For 6 crystals of space group P3m1 that contain iodine, the density, density of states near the Fermi level and lattice parameter a were calculated with PBE using SIESTA, and the results are gathered in the following table.

| crystal | density (g/cm³) | DOS within 0.2 eV of the Fermi level (states/eV per atom) | a (Å) |
|---|---|---|---|
| PdPtPI | 9.35 | 0.85 | 3.66 |
| NiPtAsI | 9.49 | 0.62 | 3.80 |
| PdPtAsI | 9.60 | 0.57 | 3.90 |
| CuPtAsI | 8.84 | 0.58 | 3.91 |
| CoPtAsI | 9.69 | 0.64 | 3.71 |
| PdPtBiI | 10.94 | 0.33 | 4.41 |

The largest lattice parameter a in the table is found for PdPtBiI, namely 4.41 Å, and the smallest for PdPtPI, namely 3.66 Å. The lattice parameter a and the density of states near the Fermi level tend to run in opposite directions here: a larger lattice parameter a usually goes together with a lower density of states near the Fermi level. An exception can be seen in CuPtAsI compared with PdPtAsI, since CuPtAsI has a larger lattice parameter a (3.91 Å as opposed to 3.90 Å) but a higher density of states near the Fermi level (0.58 states/eV per atom as opposed to 0.57 states/eV per atom).